Crystals that contain antimony: formation energy and maximum atomic spin moment

This table holds calculated formation energy and maximum atomic spin moment for 10 crystals that contain antimony. The method is LDA, the program GPAW.

```
crystal        structure  formation energy (eV/atom)  max. spin moment of an atom (μB)
FeSbO3               R3m                       −1.41                               2.2
La2CoAuSb4         P-4m2                       −0.69                               1.3
TiFeSb      half-Heusler                       −0.49                               0.4
MnCdSb2S2             Pm                       −0.25                               2.0
Mn2Co4SiSb          R-3m                       −0.18                               2.9
Mn2Co4GeSb          R-3m                       −0.09                               3.0
Mn2Co4SnSb          R-3m                       −0.04                               3.1
LaMn2BiSb           P3m1                       −0.02                               3.3
CaMn2BiSb           P3m1                        0.02                               3.2
MnNi2Sb         P4_2/mmc                        0.14                               3.4
```

- A higher formation energy tends to go with a larger maximum atomic spin moment.
- Against this tendency, TiFeSb has a higher formation energy than FeSbO3 (−0.49 eV/atom against −1.41 eV/atom) and yet a smaller maximum atomic spin moment (0.4 μB against 2.2 μB).
- Averaged over the 7 crystals that contain manganese, the maximum atomic spin moment is 3.0 μB, against 1.3 μB for the others.
- The maximum atomic spin moment ranges from 0.4 μB for TiFeSb to 3.4 μB for MnNi2Sb.
- In the series Mn2Co4SiSb 2.9 μB, Mn2Co4GeSb 3.0 μB, Mn2Co4SnSb 3.1 μB, one element moves down its group and the maximum atomic spin moment rises at each step.